For 7 films with (100) faces that contain tin the electron affinity, band gap and ionisation energy were computed with PBE, using SIESTA, and the results are listed below. The atomic positions and cell shapes were taken from a prior PBEsol relaxation.

| crystal | crystal structure | film | electron affinity (eV) | band gap (eV) | ionisation energy (eV) |
|---|---|---|---|---|---|
| Mg2SiSnN4(100) | I-4 | 9.4 Å | 4.76 | 0.161 | 4.92 |
| SiGeSn(100) | C2/m | 12.4 Å, H-capped | 3.85 | 0.389 | 4.24 |
| Si3GeSn2(100) | Imm2 | 6.1 Å, H-capped | 3.43 | 1.155 | 4.58 |
| SnPb4Se5(100) | I4/mmm | 4.3 Å | 3.13 | 1.388 | 4.52 |
| HfSnO4(100) | Cmmm | 10.2 Å | 6.12 | 1.118 | 7.24 |
| Si2Ge3Sn(100) | I-4m2 | 6.1 Å, H-capped | 3.31 | 1.136 | 4.45 |
| GeSnO4(100) | Pmn2_1 | 9.2 Å | 6.10 | 0.372 | 6.47 |

SnPb4Se5(100) has the largest band gap, at 1.388 eV, while Mg2SiSnN4(100) has the smallest, at 0.161 eV. The band gap and the electron affinity broadly run in opposite directions here. A larger band gap usually means a smaller electron affinity, though not in every case. HfSnO4(100) and Mg2SiSnN4(100) are a case where the trend breaks. Although HfSnO4(100) has the larger band gap, at 1.118 eV versus 0.161 eV, its electron affinity is larger, at 6.12 eV versus 4.76 eV. HfSnO4(100) and Si2Ge3Sn(100) have nearly the same band gap (1.118 eV and 1.136 eV), but their electron affinities differ clearly, at 6.12 eV and 3.31 eV.